The density and maximum zone-centre phonon frequency without LO shift of crystals that contain arsenic

For 9 crystals that contain arsenic, the density and maximum zone-centre phonon frequency without LO shift were calculated with r2SCAN using the unnamed code, and the results are collected in the table below.

```
crystal,density (g/cm³),"max. phonon at Γ, no LO shift (cm⁻¹)"
MgSnAsP (I2_12_12_1),3.932,338.5
Ga5AsP4 (I-4),4.388,388.6
AlSbAs2 (P-4m2),4.471,315.4
In7Sb3As4 (R3m),5.558,215.4
MgBePb2As4 (I-4),5.937,486.4
BaBiAsO6 (P312),6.156,657.9
Ag3AsO4 (R3c),6.637,784.7
LaPd2As2 (I4/mmm),8.511,229.1
PtGeAs (half-Heusler),10.182,158.6
```

Within this table, the density and the maximum zone-centre phonon frequency without LO shift show no clear relation to each other. Among these crystals, the maximum zone-centre phonon frequency without LO shift is highest for Ag3AsO4 (784.7 cm⁻¹) and lowest for PtGeAs (158.6 cm⁻¹).